# Crystals of space group P4mm, with calculated Fermi velocity and density of states near the Fermi level

Listed below are 10 crystals of space group P4mm together with their Fermi velocity and density of states near the Fermi level. The values come from SCAN calculations performed in GPAW 26.7.0. The crystal structures used here had previously been relaxed with r2SCAN. Of the quantities listed, the mean atomic mass is the one determined by the formula and not by the calculations.

| crystal | mean Fermi velocity (×10⁵ m/s) | mean atomic mass (u) | DOS within 0.2 eV of the Fermi level (states/eV per atom) |
|---|---|---|---|
| NaGaTeSe | 8.04 | 74.8 | 0.32 |
| CuRuMo2 | 2.77 | 89.1 | 0.89 |
| TiTaAlRu | 2.66 | 89.2 | 1.07 |
| GaAgTeSe | 6.83 | 96.0 | 0.38 |
| TiTaCoRu | 3.52 | 97.2 | 0.48 |
| TiTaCuRu | 2.68 | 98.4 | 0.55 |
| ZnPbSe2 | 5.32 | 107.6 | 0.20 |
| CuPtMo2 | 3.17 | 112.6 | 0.63 |
| GaAuTeSe | 7.20 | 118.3 | 0.43 |
| GaTlTeSe | 7.22 | 120.2 | 0.35 |

The Fermi velocities range from 2.66 ×10⁵ m/s for TiTaAlRu to 8.04 ×10⁵ m/s for NaGaTeSe. The densities of states near the Fermi level and Fermi velocities broadly run against each other: where the density of states near the Fermi level is higher, the Fermi velocity is mostly lower. A case that does not fit is the comparison of GaAuTeSe (density of states near the Fermi level 0.43 states/eV per atom, Fermi velocity 7.20 ×10⁵ m/s) with ZnPbSe2 (density of states near the Fermi level 0.20 states/eV per atom, Fermi velocity 5.32 ×10⁵ m/s), where the higher density of states near the Fermi level is accompanied by a higher Fermi velocity. For the 4 entries that contain tellurium, the Fermi velocity averages 7.32 ×10⁵ m/s. The corresponding mean for the other entries is 3.35 ×10⁵ m/s.